## Calculated bulk modulus, mean nearest-neighbour distance, Poisson's ratio and formation energy for crystals that contain antimony

The data cover 11 crystals that contain antimony. For each one the table gives the bulk modulus, mean nearest-neighbour distance, Poisson's ratio and formation energy. We calculated them with LDA, using CP2K 2026.2.

```
crystal	bulk modulus (GPa)	mean nearest-neighbour distance (Å)	Poisson's ratio	formation energy (eV/atom)
BiSb7 (R3m)	43.5	2.909	0.243	0.01
SbAsI6 (R3)	15.4	2.868	0.258	-0.67
Al4SbAs3 (Cm)	68.7	2.459	0.259	-0.40
Al3GaSb2As2 (Pm)	64.1	2.491	0.262	-0.29
Al3BiSbAs (P3m1)	56.8	2.558	0.263	-0.18
GaInSb2 (P-4m2)	50.4	2.683	0.274	-0.11
AlIn3SbAsP2 (Cm)	63.9	2.491	0.290	-0.22
GaIn3SbAs3 (Amm2)	56.4	2.585	0.290	-0.15
In6SbAsP4 (C222)	63.0	2.568	0.297	-0.18
In4SbAs3 (P-43m)	55.6	2.651	0.298	-0.17
CsRbAgSbCl6 (F-43m)	37.6	2.803	0.347	-1.46
```

Knowing the Poisson's ratio of a crystal here does not help predict its formation energy. Among these crystals, the Poisson's ratio of CsRbAgSbCl6 is highest, at 0.347. The Poisson's ratio of BiSb7 is lowest, at 0.243.

Not all of these crystals may be possible to make. Calculations of this kind do not show this. Some exist only on paper.